### Calculated volumes per atom of crystals that contain scandium

Below are 13 crystals that contain scandium. Their volumes per atom were calculated with SevenNet-l3i5. The program was SevenNet 0.13.0. The mean atomic mass comes from the formula alone. No calculation was needed for it.

| crystal | mean atomic mass (u) | volume per atom (Å³) |
|---|---|---|
| ScCoTe (P4/nmm) | 77 | 19.96 |
| Sc3InC (Pm-3m) | 52 | 18.93 |
| Sc2InN3 (I4/mmm) | 41 | 12.03 |
| Sc2TiBiO6 (R3) | 44 | 12.58 |
| YSc3GaN5 (Cm) | 36 | 11.98 |
| ScAlN2 (Cm) | 25 | 12.22 |
| ScH2 (fluorite) | 16 | 9.09 |
| ScMn3S4 (R-3m) | 42 | 16.89 |
| Sc5AlN6 (C2/m) | 28 | 11.07 |
| ScZn2Au (Heusler) | 93 | 16.69 |
| KNa2ScF6 (Fm-3m) | 24 | 18.26 |
| ScPO4 (I4_1/amd) | 23 | 10.80 |
| ScP (rock salt) | 38 | 18.78 |

No crystal in the table has a volume per atom above that of ScCoTe, which is 19.96 Å³. No crystal has one below that of ScH2, which is 9.09 Å³. The volume per atom and the mean atomic mass tend to rise together. There may be exceptions. An exception is KNa2ScF6. Its volume per atom of 18.26 Å³ is larger than the 12.03 Å³ of Sc2InN3. Its mean atomic mass of 24 u is lower than the 41 u of Sc2InN3. Group the crystals by whether they contain nitrogen. There are 4 that do, with a mean volume per atom of 11.82 Å³. The others have a mean volume per atom of 15.78 Å³.